The table covers 20 crystals of two elements. Each row gives the formation energy and density as calculated with PET-OMat-S in UPET 0.3.1.

```
crystal	formation energy (eV/atom)	density (g/cm³)
CaSi2 (P4_132)	-0.31	2.462
Si7Ge (R-3m)	0.01	2.689
Al7Ga (Fm-3m)	0.01	3.223
Mg4Ni3 (C2/m)	-0.06	3.988
Ge11Sn5 (Pm)	0.06	5.192
GeSn5 (P3m1)	0.03	5.328
PdSi2 (fluorite)	-0.21	5.530
ThSi2 (fluorite)	0.25	6.088
Cr3Si (Pm-3n)	-0.34	6.647
Fe4C (P-43m)	0.48	7.037
Ni4B3 (C2/c)	-0.27	7.490
Al3Ir (C2/m)	-0.49	7.653
Au2P3 (C2/m)	-0.15	8.352
MoAs (NiAs type)	-0.15	8.714
SnPb (F222)	0.08	8.776
GaRu (CsCl type)	-0.25	10.184
NiPd (R-3m)	0.05	10.342
CuPd3 (Cmmm)	-0.07	10.932
RhRu (WC type)	0.03	12.184
Ni3Pt (Pmmm)	-0.05	12.696
```

The density does not follow the formation energy in any clear way across these crystals. Fe4C has the highest formation energy in the table at 0.48 eV/atom, and Al3Ir the lowest formation energy at −0.49 eV/atom.